For 18 crystals that contain palladium, mean nearest-neighbour distance and density were calculated with PET-OMAD-S using UPET. The results are given below. Mean atomic masses are obtained from the formulas, not from the calculations.

\begin{tabular}{lrrrr}
\hline
crystal & structure & mean atomic mass (u) & mean nearest-neighbour distance (Å) & density (g/cm³) \\
\hline
TiPdSi & Pnma & 60.79 & 2.471 & 7.0 \\
PdS & P4\_2/m & 69.24 & 2.315 & 6.8 \\
ScPd & CsCl type & 75.69 & 2.828 & 7.2 \\
Sc2NiPdSb2 & P-4m2 & 83.09 & 2.647 & 7.0 \\
GaPd & P2\_13 & 88.07 & 2.540 & 10.1 \\
PdSe2 & CdI2 type & 88.12 & 2.515 & 7.7 \\
Pd5B & I4/mmm & 90.48 & 2.240 & 11.0 \\
PdSe & P4\_2/m & 92.70 & 2.431 & 7.9 \\
CuAgPdSb & P3m1 & 99.90 & 2.648 & 9.6 \\
Pd2GeSn & Pmn2\_1 & 101.05 & 2.561 & 9.7 \\
Y2InPdSn4 & P4/mmm & 109.24 & 3.112 & 7.9 \\
Ag2PdSn & P2\_1/m & 110.22 & 2.783 & 10.6 \\
Ti4PdPt3Sn4 & P-43m & 113.16 & 2.641 & 9.7 \\
PdPt3SiGe3 & I4mm & 117.20 & 2.497 & 12.7 \\
Pd2PtTe6 & R-3 & 130.39 & 2.707 & 9.1 \\
PdPtSnSb & P3m1 & 135.49 & 2.733 & 11.2 \\
HfPd & Cmcm & 142.46 & 2.742 & 13.1 \\
AuPdPb8 & C222 & 196.10 & 2.890 & 11.7 \\
\hline
\end{tabular}

In general, where the density is higher, the mean atomic mass is higher too. The tendency does not hold for Pd5B compared with Pd2PtTe6. Although the density of Pd5B is higher (11.0 g/cm³ against 9.1 g/cm³), its mean atomic mass, 90.48 u, is lower than the 130.39 u of Pd2PtTe6. The lower density of Pd2PtTe6, relative to Pd5B, is explained by volume alone. Its atoms occupy 23.872 Å³ each against 13.659 Å³, which more than compensates for their higher mass.